**Calculated values of density of states near the Fermi level and net spin moment per atom for single layers that contain selenium**

The following table reports calculated density of states near the Fermi level and net spin moment per atom for 8 single layers that contain selenium, obtained with LDA in SIESTA. Structural relaxation had been carried out separately with PBE+D3(BJ) before the properties were computed.

| crystal | DOS within 0.2 eV of the Fermi level (states/eV per atom) | net moment per atom (μB) |
|---|---|---|
| HfVSe4 | 0.51 | 0.19 |
| ZrHfVSe6 | 0.69 | 0.19 |
| Hf2VSe6 | 0.53 | 0.13 |
| VSnSe4 | 0.49 | 0.13 |
| Hf2VSe2S4 | 0.50 | 0.12 |
| VSnSe2S2 | 0.48 | 0.12 |
| VPt3Se8 | 0.31 | 0.08 |
| Ta3VSe8 | 0.45 | 0.05 |

Separating the 4 crystals that contain hafnium from the rest gives mean values of the net spin moment per atom of 0.16 μB and 0.10 μB, respectively. For the majority of entries, a crystal whose net spin moment per atom is larger than that of another also has a higher density of states near the Fermi level. Comparing HfVSe4 and Hf2VSe6 shows a deviation from this behaviour, since HfVSe4 combines a larger net spin moment per atom (0.19 μB against 0.13 μB) with a density of states near the Fermi level that is lower (0.51 states/eV per atom against 0.53 states/eV per atom).